Calculated gap between filled and empty levels and substitution energy for point defects in crystals that contain oxygen

Here are 11 point defects in crystals that contain oxygen with their gap between filled and empty levels and substitution energy. The values come from r2SCAN calculations run in the unnamed code.

```
crystal  crystal structure                      defect  gap between filled and empty levels (eV)  substitution energy (eV)
Ag2SeO4               Fddd  Li-doped, cell of 28 atoms                                     1.013                    −3.244
GaIn3O6                 R3  Si-doped, cell of 40 atoms                                     0.000                    −1.135
TiO2                  I4/m  Hf-doped, cell of 36 atoms                                     2.192                    −0.904
Cu2GeO4           I4_1/amd  Ga-doped, cell of 28 atoms                                     0.000                     0.613
PbO2              P4_2/mnm  Br-doped, cell of 24 atoms                                     0.000                     1.584
TiZnO3                 R-3  Ag-doped, cell of 40 atoms                                     0.000                     3.979
K6Si2O7             P2_1/c  Cl-doped, cell of 30 atoms                                     0.000                     3.985
Y2Ti2O7              Fd-3m   N-doped, cell of 44 atoms                                     1.255                     5.383
SnO2                  Pbcn  Ag-doped, cell of 24 atoms                                     0.326                     7.184
Ta2O5                 Cmmm  Ru-doped, cell of 28 atoms                                     0.919                     8.042
SiO2                P3_221  Pd-doped, cell of 54 atoms                                     0.871                    11.809
```

Averaged over the 3 crystals that contain titanium, the gap between filled and empty levels is 1.149 eV, compared with 0.391 eV for the others. Comparing the gap between filled and empty levels with the substitution energy across the table, there is no clear pattern. All defects here are neutral. Their energies assume atoms are exchanged with the pure elements.